Films with (101) faces: work function and density of states near the Fermi level

The work function and density of states near the Fermi level of 19 films with (101) faces are given below. Each value is a calculated result. The calculations used PBEsol in VASP.

```
crystal           crystal structure                     film  work function (eV)  DOS within 0.2 eV of the Fermi level (states/eV per atom)
PdPt(101)                    P4/mmm                   11.2 Å                 5.6                                                      1.941
Ba3Mn6As2P4(101)                  –  11 Å, As at the surface                 4.1                                                      0.713
Th4CuAu(101)                      –   9 Å, Au at the surface                 3.4                                                      1.286
Th4AlIn(101)                      –   9 Å, In at the surface                 3.4                                                      1.170
LaCo2As2(101)                I4/mmm                    7.5 Å                 4.3                                                      0.738
FeGe2(101)                   I4/mcm                    7.5 Å                 4.5                                                      0.603
Th4AgAu(101)                      –   9 Å, Au at the surface                 3.4                                                      1.318
PtPb4(101)                   P4/nbm                    8.9 Å                 3.9                                                      0.541
MnAl(101)                    P4/mmm                    8.5 Å                 4.7                                                      0.796
Zr4AuP(101)                  P4/mcc                    8.3 Å                 3.6                                                      1.052
NdCo2Ge2(101)                I4/mmm                    7.3 Å                 4.5                                                      1.800
Ni2B(101)                    I4/mcm                    4.8 Å                 5.1                                                      0.520
LaCo2P2(101)                 I4/mmm                    3.5 Å                 4.5                                                      0.919
RbFe2Bi2(101)                I4/mmm                    7.0 Å                 3.1                                                      0.827
AlCu(101)                    P4/mmm                   10.7 Å                 4.5                                                      0.239
Hf13Ti2Si10(101)                  –   8 Å, Ti at the surface                 3.9                                                      0.872
FePt(101)                    P4/mmm                   10.9 Å                 5.2                                                      0.846
W2B(101)                     I4/mcm                    3.6 Å                 4.2                                                      0.703
Zr2Fe(101)                   I4/mcm                   10.4 Å                 3.8                                                      1.218
```

In this table, the work function and the density of states near the Fermi level show no clear relation. The highest density of states near the Fermi level belongs to PdPt(101), with 1.941 states/eV per atom. The lowest belongs to AlCu(101), with 0.239 states/eV per atom.